Listed here are 15 crystals with the rock-salt structure with their density of states near the Fermi level and lattice parameter a, calculated at the HSE06 level using VASP 6.6.1.

| crystal | DOS within 0.2 eV of the Fermi level (states/eV per atom) | a (Å) |
|---|---|---|
| YO | 0.338 | 4.7736 |
| TiP | 0.465 | 4.9399 |
| TaP | 0.556 | 5.0175 |
| GaP | 0.432 | 5.1107 |
| ScP | 0.077 | 5.3102 |
| ScSe | 0.469 | 5.4381 |
| YS | 0.379 | 5.4974 |
| YSe | 0.424 | 5.7312 |
| ZnTe | 0.376 | 5.7355 |
| AlTe | 0.392 | 5.8096 |
| HgTe | 0.479 | 6.0730 |
| CdTe | 0.323 | 6.0739 |
| YTe | 0.479 | 6.1303 |
| InTe | 0.431 | 6.2062 |
| BiTe | 0.722 | 6.4217 |

Sorting the crystals by density of states near the Fermi level does not bring their lattice parameters a into any recognizable pattern. A similar density of states near the Fermi level need not mean a similar lattice parameter a. GaP and InTe have densities of states near the Fermi level of 0.432 states/eV per atom and 0.431 states/eV per atom, but lattice parameters a of 5.1107 Å and 6.2062 Å.

The series YO 0.338 states/eV per atom, YS 0.379 states/eV per atom, YSe 0.424 states/eV per atom, YTe 0.479 states/eV per atom differs in one element only, taken from successive rows of one group. Along it, the density of states near the Fermi level rises each time. At 0.722 states/eV per atom, the density of states near the Fermi level of BiTe is the highest in the set. The lowest density of states near the Fermi level belongs to ScP, with 0.077 states/eV per atom.